For 13 crystals that contain aluminium, volume per atom, formation energy and net spin moment per atom were computed with PBE+U, using VASP 6.6.1, and are collected below. The mean atomic mass is not a calculated result but follows directly from the formula.

```
crystal,structure,volume per atom (Å³),formation energy (eV/atom),mean atomic mass (u),net moment per atom (μB)
Mn3Al2O6,Cm,11.5,-2.52,28.6,0.0
AlCoAgF6,P321,12.8,-2.71,34.2,0.3
Al2Fe2Bi2O9,Pbam,13.4,-2.27,48.5,0.0
SrGdAl3O7,Cmm2,13.5,-3.56,36.5,0.6
CaAlFeO4,Ccc2,15.1,-2.73,26.7,0.0
Eu3Al2Ni6,Im-3m,17.2,-0.26,78.4,2.0
EuAl4Ni,P2_1/m,18.2,-0.42,53.1,0.0
EuMnAl2Ga,Pnma,19.8,-0.22,66.1,0.9
La3EuAl14Pt2,Imm2,20.9,-0.60,66.8,0.4
LaGd2Al4Au4,Immm,22.1,-0.68,122.7,1.4
EuAl2Ge,Pnma,22.5,-0.41,69.6,1.8
EuAlIn6Pt2,I4/mmm,23.6,-0.41,125.8,0.0
Eu2Al2GeS7,P-42_1m,25.0,-1.57,54.6,1.2
```

The highest formation energy in the table belongs to EuMnAl2Ga (-0.22 eV/atom), the lowest formation energy to SrGdAl3O7 (-3.56 eV/atom). There is a general tendency for a higher mean atomic mass to come with a higher formation energy.

Not every pair follows the tendency. The mean atomic mass of LaGd2Al4Au4 is higher than that of EuMnAl2Ga (122.7 u versus 66.1 u), while its formation energy of -0.68 eV/atom is lower than the -0.22 eV/atom of EuMnAl2Ga. Mean formation energy: -2.77 eV/atom for the 4 crystals that contain oxygen, -0.81 eV/atom for all others.